Computed formation energy, volume per atom and density of states near the Fermi level of crystals of space group Imm2

The following table covers 17 crystals of space group Imm2. It shows their calculated formation energy, volume per atom and density of states near the Fermi level, obtained with LDA in VASP. Keep in mind that the mean atomic mass is fixed by the formula. It is not an outcome of the calculations.

| crystal | formation energy (eV/atom) | volume per atom (Å³) | DOS within 0.2 eV of the Fermi level (states/eV per atom) | mean atomic mass (u) |
|---|---|---|---|---|
| TiNbVN3 | -1.67 | 9.3 | 0.549 | 39.0 |
| Cr3MoN2 | -0.59 | 9.9 | 0.728 | 46.7 |
| ZrTaNbN3 | -1.65 | 10.7 | 0.383 | 67.9 |
| SrCaRu2O6 | -2.21 | 11.2 | 0.858 | 42.6 |
| SrCdCuO3 | -1.73 | 12.7 | 0.123 | 51.9 |
| SrCaCuO3 | -2.50 | 12.8 | 0.115 | 39.9 |
| CoNiRuSi6 | -0.50 | 13.2 | 0.338 | 43.0 |
| SrCuPbO3 | -1.78 | 14.1 | 0.123 | 67.7 |
| Zr3MoN2 | -1.29 | 14.7 | 0.553 | 66.3 |
| Si2Ge2SnC | 0.18 | 18.6 | 0.021 | 55.4 |
| ZrSi2Ge2C | 0.12 | 18.8 | 0.154 | 50.8 |
| Hf4Ta3 | 0.18 | 19.2 | 1.292 | 179.5 |
| Si2Ge2PbC | 0.30 | 19.3 | 0.031 | 70.1 |
| Ge9Sn | 0.02 | 23.7 | 0.032 | 77.2 |
| GeSn4C | 0.60 | 25.1 | 0.307 | 93.2 |
| GeSn | 0.05 | 28.2 | 0.092 | 95.7 |
| GeSn2Pb2 | 0.19 | 34.1 | 0.195 | 144.9 |

The formation energy is highest for GeSn4C (0.60 eV/atom) and lowest for SrCaCuO3 (-2.50 eV/atom). Sorting the rows by volume per atom reveals a pattern. Crystals whose volume per atom is larger tend to have a formation energy that is higher, though not in every case. SrCuPbO3 and Cr3MoN2 go against this tendency. SrCuPbO3 has the larger volume per atom of the two (14.1 Å³ and 9.9 Å³), but its formation energy of -1.78 eV/atom is lower than that of Cr3MoN2, which is -0.59 eV/atom. For the formation energy, a mean of -2.06 eV/atom holds for the 4 crystals that contain strontium, and a mean of -0.31 eV/atom for the others.